This memo reports band gap and ionisation energy for 12 films that contain aluminium. All values come from LDA calculations in GPAW. The structures are relaxed with PBEsol first and then used as they are.

```
crystal              crystal structure                     film  band gap (eV)  ionisation energy (eV)
Al2O3(0001)                     P3_121                    8.3 Å          3.437                    7.33
Al5GaN6(10-10)                       –   9 Å, Al at the surface          2.863                    6.14
Al3Ga5In2N10(11-20)                  –   8 Å, In at the surface          1.406                    5.84
AlCuSe2(110)                     I-42d                    5.9 Å          0.635                    5.71
AlInP2(11-20)                      R3m                    6.0 Å          0.518                    5.54
AlGa2As2P(010)                    Imm2                    5.9 Å          0.303                    5.52
AlGaSbP(11-20)                     R3m                    4.2 Å          1.675                    5.45
Al2GaP2N(100)                     Imm2                    9.0 Å          0.792                    5.40
Al2SbP(11-20)                      R3m                   10.3 Å          0.371                    5.16
AlInSbAs(11-20)                   P3m1                    8.6 Å          1.145                    5.13
GaAlSb2(11-20)                     R3m                    4.3 Å          1.198                    5.00
ScAl5O9(0001)                        –  13 Å, Sc at the surface          1.974                    3.21
```

Al2O3(0001) has the highest ionisation energy in the table, at 7.33 eV, and ScAl5O9(0001) the lowest, at 3.21 eV. Across the table, the ionisation energy and the band gap vary without a clear connection. AlGa2As2P(010) and AlGaSbP(11-20) share almost the same ionisation energy (5.52 eV, 5.45 eV) and still differ clearly in band gap (0.303 eV, 1.675 eV).